I ran r2SCAN calculations in the unnamed code for 14 zinc-doped crystals that contain aluminium, and the table gives the resulting change in volume per atom and substitution energy.

```
crystal     crystal structure                                                               defect  change in volume (%)  substitution energy (eV)
Al3Co                  P4/mmm                                           Zn-doped, cell of 32 atoms                 1.130                     1.365
YAlInN3                  P3m1                                           Zn-doped, cell of 54 atoms                 0.630                     3.403
Al2GaInN4               P-42m    Zn-doped, +1% biaxial strain in the (001) plane, cell of 32 atoms                 0.612                     2.520
AlCu2BS4                  I-4                                           Zn-doped, cell of 32 atoms                 0.334                     1.384
AlCo2Si2                P-3m1                                           Zn-doped, cell of 45 atoms                 0.050                     0.992
AlPt2                    Pnma                                           Zn-doped, cell of 24 atoms                -0.040                     1.331
ScAl                     R-3m  Zn-doped, +4.5% biaxial strain in the (111) plane, cell of 32 atoms                -0.096                     0.054
Al2AsP                  P-4m2                                           Zn-doped, cell of 32 atoms                -0.124                     1.669
AlGa2InAs4                R3m                                           Zn-doped, cell of 48 atoms                -0.172                     0.801
Al6Ge5                   R-3c                                           Zn-doped, cell of 44 atoms                -0.208                     0.407
TiAl4Mo                  Amm2                                           Zn-doped, cell of 36 atoms                -0.250                     0.300
MnAl12                   Im-3                                           Zn-doped, cell of 26 atoms                -0.374                     0.208
Li5Al4                   C2/m                                           Zn-doped, cell of 72 atoms                -0.421                    -0.095
Al2InSb3                   Cm                                           Zn-doped, cell of 24 atoms                -0.519                     0.684
```

In terms of change in volume per atom, Zn-doped Al3Co was at the top with 1.130 % and Zn-doped Al2InSb3 at the bottom with -0.519 %. There was a general tendency for a larger change in volume per atom to go with a higher substitution energy. This did not hold for Zn-doped ScAl compared with Zn-doped Al2InSb3. With a larger change in volume per atom of -0.096 % against -0.519 %, Zn-doped ScAl still had a lower substitution energy, 0.054 eV against 0.684 eV.